# Films with (010) faces that contain phosphorus: electron affinity, surface energy and minimum direct gap

For 8 films with (010) faces that contain phosphorus, the table gives the electron affinity, surface energy and minimum direct gap that GPAW 26.7.0 yields at the PBE level.

| crystal | crystal structure | film | electron affinity (eV) | surface energy (J/m²) | minimum direct gap (eV) |
|---|---|---|---|---|---|
| In3SbAsP(010) | Cm | 8.9 Å | 4.0 | 0.4 | 0.91 |
| Al2In2BP5(010) | Cm | 3.8 Å | 3.8 | 0.5 | 1.89 |
| AlIn2AsP2(010) | Imm2 | 12.4 Å | 4.0 | 0.6 | 1.21 |
| MgSiP2(010) | Pna2_1 | 8.1 Å | 4.0 | 0.7 | 1.67 |
| Al4SbAsP2(010) | Cm | 6.1 Å | 5.0 | 0.7 | 0.21 |
| Ga3In2P5(010) | Cm | 6.0 Å | 4.7 | 0.7 | 0.92 |
| Al2AsP(010) | Cm | 17.9 Å | 4.4 | 0.8 | 1.47 |
| CoP2(010) | P2_1/c | 5.5 Å | 4.8 | 1.5 | 0.56 |

A larger minimum direct gap tends to go with a smaller electron affinity in this set. An exception is Al2AsP(010), whose minimum direct gap of 1.47 eV is larger than that of In3SbAsP(010) (0.91 eV), while its electron affinity, 4.4 eV, is larger than that of In3SbAsP(010), 4.0 eV. The table places Al4SbAsP2(010) at the top in electron affinity, with 5.0 eV, and Al2In2BP5(010) at the bottom, with 3.8 eV. For the 4 crystals that contain indium, the mean electron affinity is 4.1 eV, while the remaining crystals average 4.5 eV.